Crystals that contain oxygen compared by elastic constant C12, volume per atom and elastic constant C33

This table gives elastic constant C12, volume per atom and elastic constant C33 for 12 crystals that contain oxygen. None of these values are measured. They come from SevenNet-0 calculations carried out in SevenNet.

| crystal | structure | C12 (GPa) | volume per atom (Å³) | C33 (GPa) |
|---|---|---|---|---|
| NbCrS2O10 | P4 | −22.5 | 12.010 | 64.6 |
| La2VAlO6 | P4/mmm | 119.4 | 11.762 | 284.0 |
| LiAgO | I4/mmm | 50.1 | 13.904 | 79.1 |
| Zn2Ga2CdO6 | R3m | 131.1 | 12.225 | 255.7 |
| NdY2ClO4 | P4/mmm | 60.0 | 17.958 | 91.9 |
| ScInCu2O4 | P312 | 80.9 | 13.676 | 325.4 |
| LaAlO3 | R-3c | 164.1 | 11.146 | 331.5 |
| LaLuAl2O6 | P4/mmm | 135.8 | 10.495 | 347.5 |
| Li2TaBiO6 | R3 | 44.1 | 11.468 | 177.1 |
| MgZnGeSnO6 | R3 | 128.7 | 11.054 | 197.7 |
| ZrHfGeSnO8 | I-4 | 285.5 | 11.258 | 292.0 |
| Zn3SnO4 | P3m1 | 72.2 | 13.898 | 156.3 |

Crystals with a higher elastic constant C12 mostly have a higher elastic constant C33 as well, though this is a tendency and not a strict rule. The trend does not hold for Zn2Ga2CdO6 and ScInCu2O4. The elastic constant C12 is 131.1 GPa for Zn2Ga2CdO6 and 80.9 GPa for ScInCu2O4, while the elastic constant C33 is 255.7 GPa and 325.4 GPa respectively, so the elastic constant C33 of Zn2Ga2CdO6 is lower. The mean elastic constant C12 is 162.1 GPa for the 3 crystals that contain tin and 84.8 GPa for all others. Of all the crystals listed, ZrHfGeSnO8 has the highest elastic constant C12, at 285.5 GPa. The lowest value belongs to NbCrS2O10, at −22.5 GPa.